Crystals of three elements: calculated minimum direct gap and mean nearest-neighbour distance

The following table gives the minimum direct gap and mean nearest-neighbour distance for 10 crystals of three elements. These values come from vdW-DF-cx calculations carried out in SIESTA 5.4.2. No calculation enters the mean atomic mass, which is fixed by the chemical formula.

| crystal | mean atomic mass (u) | minimum direct gap (eV) | mean nearest-neighbour distance (Å) |
|---|---|---|---|
| NbRhPb (half-Heusler) | 134.34 | 0.96 | 2.706 |
| BaHBr (P4/nmm) | 72.75 | 3.34 | 2.886 |
| LaLuO3 (I4/mcm) | 72.38 | 2.28 | 2.220 |
| Mo2SeS3 (Cm) | 61.18 | 1.46 | 2.431 |
| AlBiO3 (R-3c) | 56.79 | 2.58 | 2.017 |
| MgZn2O3 (Imm2) | 33.84 | 1.57 | 1.984 |
| CaZrF6 (Fm-3m) | 30.66 | 6.82 | 2.052 |
| TiSiC2 (P6_3mc) | 24.99 | 1.21 | 1.945 |
| Sc2H2C (I-4m2) | 20.79 | 1.55 | 2.023 |
| MgCN2 (R-3m) | 16.08 | 4.67 | 1.492 |

Values of the mean nearest-neighbour distance lie between 1.492 Å, for MgCN2, and 2.886 Å, for BaHBr. Where the mean nearest-neighbour distance is larger, the mean atomic mass is usually higher too. The trend does not hold for CaZrF6 and AlBiO3. Although the mean nearest-neighbour distance of CaZrF6 is larger (2.052 Å compared with 2.017 Å), its mean atomic mass is lower, at 30.66 u against 56.79 u.